Using VASP with PBE, the distance to the site's neighbours and maximum gap near the Fermi level were computed for 6 iron-doped crystals. The table below summarises the results.

| crystal | crystal structure | defect | mean distance to neighbours (Å) | max. gap near the Fermi level (eV) |
|---|---|---|---|---|
| Sn3Se4S2 | – | Fe-doped, sheet, cell of 27 atoms | 2.409 | 0.47 |
| VCoSi | half-Heusler | Fe-doped, cell of 48 atoms | 2.338 | 0.45 |
| Mg2NbAlO6 | R3 | Fe-doped, cell of 40 atoms | 2.141 | 1.43 |
| MgSbF5 | P2_1/c | Fe-doped, cell of 28 atoms | 2.102 | 1.85 |
| MgZnO2 | P-4m2 | Fe-doped, cell of 32 atoms | 1.999 | 1.06 |
| Si3N4 | P31c | Fe-doped, cell of 28 atoms | 1.867 | 2.19 |

Crystals with a larger maximum gap near the Fermi level tended to have a smaller distance to the site's neighbours. One exception was Fe-doped Sn3Se4S2, whose maximum gap near the Fermi level of 0.47 eV was larger than the 0.45 eV of Fe-doped VCoSi, while its distance to the site's neighbours, 2.409 Å, was larger than that of Fe-doped VCoSi, 2.338 Å. No crystal in the table exceeded Fe-doped Si3N4 in maximum gap near the Fermi level (2.19 eV), and none fell below Fe-doped VCoSi (0.45 eV).